## Computed density, mean nearest-neighbour distance and formation energy for a set of crystals that contain hafnium

The entries of the following table give the density, mean nearest-neighbour distance and formation energy of 9 crystals that contain hafnium, as computed with SevenNet-0+D3(BJ) in SevenNet.

```
crystal     structure  density (g/cm³)  mean nearest-neighbour distance (Å)  formation energy (eV/atom)
HfO2             C2/m              8.0                               1.9937                     −3.5746
BaHfAl2O6         R32              7.1                               1.9943                     −3.0112
Zr3HfO8         P-42m              7.1                               2.0772                     −3.4587
ZrHf2Se4S2         Cm              6.6                               2.5926                     −1.4609
Zr3HfSe8        P-42m              6.5                               2.7236                     −1.2174
Zr2HfSiO8        C2/m              6.2                               1.9238                     −3.1838
Zr2HfSiO8        Immm              6.2                               1.9230                     −3.1799
Zr2HfTiS8       I-42m              4.7                               2.4752                     −1.4710
HfSnCl8            P2              3.6                               2.3952                     −1.5751
```

The two ends of the range in formation energy are marked by Zr3HfSe8, with −1.2174 eV/atom, and by HfO2, with −3.5746 eV/atom. In these crystals, a higher formation energy generally goes along with a larger mean nearest-neighbour distance.

A counterexample is provided by Zr2HfSiO8 (Immm), whose formation energy of −3.1799 eV/atom is higher than the −3.5746 eV/atom of HfO2, while its mean nearest-neighbour distance of 1.9230 Å is smaller than that of HfO2, which is 1.9937 Å. Taking the 5 crystals that contain oxygen as one group, their mean formation energy comes to −3.2816 eV/atom, against −1.4311 eV/atom for all other crystals in the table.